Crystals of two elements compared by density, formation energy and mean nearest-neighbour distance

The table below lists the density, formation energy and mean nearest-neighbour distance of 9 crystals of two elements. I calculate all values with PET-OMat-S in UPET 0.3.1.

| crystal | structure | density (g/cm³) | formation energy (eV/atom) | mean nearest-neighbour distance (Å) |
|---|---|---|---|---|
| ThFe3 | R-3m | 10.5 | -0.0288 | 2.6229 |
| LiAl3 | Cu3Au type | 2.2 | -0.0898 | 2.8433 |
| Li3Mg5 | P3m1 | 1.4 | -0.0213 | 3.0743 |
| CrMo2 | I4/mmm | 9.3 | 0.0718 | 2.6360 |
| LaCu5 | P6/mmm | 8.0 | -0.1572 | 2.6091 |
| FeCo | C2/m | 8.4 | -0.0138 | 2.4470 |
| Mg2Ni | antifluorite | 3.1 | 0.0499 | 2.6484 |
| Co4Pd | I4/mmm | 9.6 | 0.0443 | 2.4743 |
| CaLi2 | I4/mmm | 1.1 | 0.0095 | 3.1318 |

In this table, the formation energy does not follow the density in any clear way. CrMo2 has the highest formation energy in the table, 0.0718 eV/atom, and LaCu5 the lowest, -0.1572 eV/atom.